## Crystals that contain lithium and their calculated mean nearest-neighbour distance and band gap

Below are the mean nearest-neighbour distance and band gap of 7 crystals that contain lithium. All values were calculated at the rVV10 level with VASP.

```
crystal	mean nearest-neighbour distance (Å)	band gap (eV)
Li5TaO5 (C2/m)	1.972	3.7
LiAlS2 (I-42d)	2.316	3.5
LiPO3 (R3m)	1.567	2.8
LiNO3 (R3m)	1.424	2.3
LiAsO3 (R3m)	1.727	0.4
LiHgB2C2 (P-3m1)	1.926	0.0
LiAgTcCl6 (R3)	2.416	0.0
```

In this set of crystals, the band gap and the mean nearest-neighbour distance do not appear to be related in any clear way. Along LiNO3 2.3 eV, LiPO3 2.8 eV, LiAsO3 0.4 eV, where a single element moves down its group, the band gap goes up at some steps and down at others.